**Table of density and lattice parameter a for crystals of space group R-3c**

r2SCAN+D4 calculations in the unnamed code gave the density and lattice parameter a listed here for 8 crystals of space group R-3c.

| crystal | density (g/cm³) | a (Å) |
|---|---|---|
| In2S3 | 4.9 | 6.582 |
| Ca3N2 | 2.7 | 6.147 |
| LaInO3 | 7.2 | 5.880 |
| LaGaO3 | 7.3 | 5.518 |
| In2O3 | 7.3 | 5.498 |
| Mg3N2 | 2.8 | 5.373 |
| LaAlO3 | 6.6 | 5.355 |
| Ga2O3 | 6.5 | 4.972 |

Sorting by density gave no clear order in lattice parameter a. Going down the group in LaAlO3 5.355 Å, LaGaO3 5.518 Å, LaInO3 5.880 Å, the lattice parameter a increased at every step. The 5 crystals that contain oxygen had a mean lattice parameter a of 5.445 Å, the others one of 6.034 Å.